**Results for crystals that contain manganese: maximum atomic spin moment and formation energy**

For 9 crystals that contain manganese, the table gives the maximum atomic spin moment and formation energy as we calculate them with optPBE-vdW, using VASP 6.6.1. Unlike the other columns, the mean atomic mass follows directly from the formula.

\begin{tabular}{lrrrr}
\hline
crystal & structure & max. spin moment of an atom (μB) & formation energy (eV/atom) & mean atomic mass (u) \\
\hline
La2MnZnO6 & R-3 & 2.70 & -2.837 & 49 \\
La2MnNiO6 & R-3 & 2.88 & -2.725 & 49 \\
La2MnCdO6 & R-3 & 2.72 & -2.718 & 54 \\
MnCdO3 & I4/mcm & 2.69 & -1.553 & 43 \\
ScMn3S4 & R-3m & 4.05 & -1.017 & 42 \\
MnB & I4\_1/amd & 1.76 & -0.452 & 33 \\
MnAl2 & P4/mmm & 1.49 & -0.239 & 36 \\
MnGa2 & P4/mmm & 1.63 & -0.149 & 65 \\
MnIn2 & P4/mmm & 2.51 & 0.149 & 95 \\
\hline
\end{tabular}

ScMn3S4 has the largest maximum atomic spin moment in the table, 4.05 μB, and MnAl2 has the smallest maximum atomic spin moment, 1.49 μB. As a tendency, the table pairs a larger maximum atomic spin moment with a lower formation energy. ScMn3S4 and La2MnZnO6 go against this tendency. The maximum atomic spin moment of ScMn3S4 is larger (4.05 μB against 2.70 μB), yet its formation energy is higher (-1.017 eV/atom against -2.837 eV/atom). The tendency fails for MnIn2 and MnAl2 too. Here MnIn2 reaches the larger maximum atomic spin moment (2.51 μB against 1.49 μB), and yet the formation energy of MnIn2 is higher than that of MnAl2, at 0.149 eV/atom compared with -0.239 eV/atom. With one element moving down its group, the maximum atomic spin moment rises each time, as the series MnAl2 1.49 μB, MnGa2 1.63 μB, MnIn2 2.51 μB shows. A close match in maximum atomic spin moment (2.70 μB for La2MnZnO6, 2.69 μB for MnCdO3) does not carry over to the formation energy, which is -2.837 eV/atom for La2MnZnO6 and -1.553 eV/atom for MnCdO3.